This file covers 7 crystals that contain ruthenium. Their density of states near the Fermi level and Fermi velocity are results of calculations with TPSS in Quantum ESPRESSO 7.5, not measured values. Structural relaxation was carried out separately, with PBEsol, before the properties were computed. Unlike the other columns, the mean atomic mass is obtained from the formula alone.

| crystal | structure | DOS within 0.2 eV of the Fermi level (states/eV per atom) | mean Fermi velocity (×10⁵ m/s) | mean atomic mass (u) |
|---|---|---|---|---|
| TiCoRuMo | Pmmm | 1.2 | 3.7 | 76 |
| NiRu3 | Immm | 1.1 | 3.5 | 90 |
| NbCoRuMo | Pmmm | 1.0 | 4.6 | 87 |
| TaCoRuMo | Pmmm | 1.0 | 4.6 | 109 |
| RuMo | WC type | 0.9 | 5.2 | 99 |
| CoRuWMo | Pmmm | 0.8 | 5.3 | 110 |
| AlRu | CsCl type | 0.8 | 5.6 | 64 |

Values of the Fermi velocity lie between 3.5 ×10⁵ m/s, for NiRu3, and 5.6 ×10⁵ m/s, for AlRu. A higher Fermi velocity goes, for most of the crystals, with a lower density of states near the Fermi level. TiCoRuMo and NiRu3 run against the tendency: with a Fermi velocity of 3.7 ×10⁵ m/s against 3.5 ×10⁵ m/s, TiCoRuMo has the higher Fermi velocity, whereas its density of states near the Fermi level, 1.2 states/eV per atom against 1.1 states/eV per atom, is higher.